## Crystals of space group P4mm compared by density of states near the Fermi level and formation energy

Each row is one of 7 crystals of space group P4mm. The columns give density of states near the Fermi level and formation energy. Every value was calculated with PBE, using GPAW 26.7.0.

<table>
<tr><th>crystal</th><th>DOS within 0.2 eV of the Fermi level (states/eV per atom)</th><th>formation energy (eV/atom)</th></tr>
<tr><td>MgZn2SbP</td><td>0.29</td><td>-0.09</td></tr>
<tr><td>Al2CoCu</td><td>0.40</td><td>-0.22</td></tr>
<tr><td>FeCo3Ni3Pt</td><td>1.13</td><td>-0.04</td></tr>
<tr><td>BaPd2SbP</td><td>0.36</td><td>-0.73</td></tr>
<tr><td>SrTiRu2Si2</td><td>0.68</td><td>-0.48</td></tr>
<tr><td>Ni3PtSi2Ge2</td><td>0.32</td><td>-0.34</td></tr>
<tr><td>Hf2Zn3Rh3</td><td>0.46</td><td>-0.53</td></tr>
</table>

FeCo3Ni3Pt has the highest formation energy in the table: -0.04 eV/atom. BaPd2SbP has the lowest: -0.73 eV/atom. The formation energy and the density of states near the Fermi level show no clear relation in this table.